### Table of density of states near the Fermi level, work function and maximum atomic spin moment for films that contain iron

For 12 films that contain iron, the table gives the density of states near the Fermi level, work function and maximum atomic spin moment as calculated with LDA in VASP. All structures used here had first been relaxed with PBE.

```
crystal         crystal structure                    film  DOS within 0.2 eV of the Fermi level (states/eV per atom)  work function (eV)  max. spin moment of an atom (μB)
CrFeTe2(010)                 Imm2                  17.1 Å                                                      1.001                 4.8                             3.581
FeCoPd2(110)                 Pmmm                   8.8 Å                                                      1.113                 5.3                             2.987
Fe2CoPt(010)                 Immm                   4.3 Å                                                      1.138                 5.4                             2.877
Fe3Co(010)                   Cmmm                   8.1 Å                                                      1.083                 5.2                             2.659
AlFe3(110)                  Fm-3m                   6.1 Å                                                      1.105                 5.0                             2.347
FeBC(10-10)                P6_3mc                   4.7 Å                                                      0.589                 5.1                             2.333
SrFe2BiAs(101)                  –  8 Å, Bi at the surface                                                      0.986                 4.4                             2.109
FeCoB2(010)                Pmc2_1                  11.8 Å                                                      0.841                 5.0                             1.993
FeHSe2(010)                  Pnnm                   5.9 Å                                                      0.911                 5.1                             1.851
FeGe(001)                   P2_13                   9.3 Å                                                      1.054                 4.7                             1.850
FeB(001)                     Pnma                   8.0 Å                                                      0.758                 5.1                             1.805
ScTaFeCo(110)                P4mm                   8.7 Å                                                      0.788                 4.3                             0.000
```

Crystals with a higher density of states near the Fermi level tend to have a larger maximum atomic spin moment as well, though not without exception. FeGe(001) and FeBC(10-10) go against this tendency: FeGe(001) has the higher density of states near the Fermi level of the two (1.054 states/eV per atom against 0.589 states/eV per atom), yet its maximum atomic spin moment, 1.850 μB, is smaller than that of FeBC(10-10), 2.333 μB.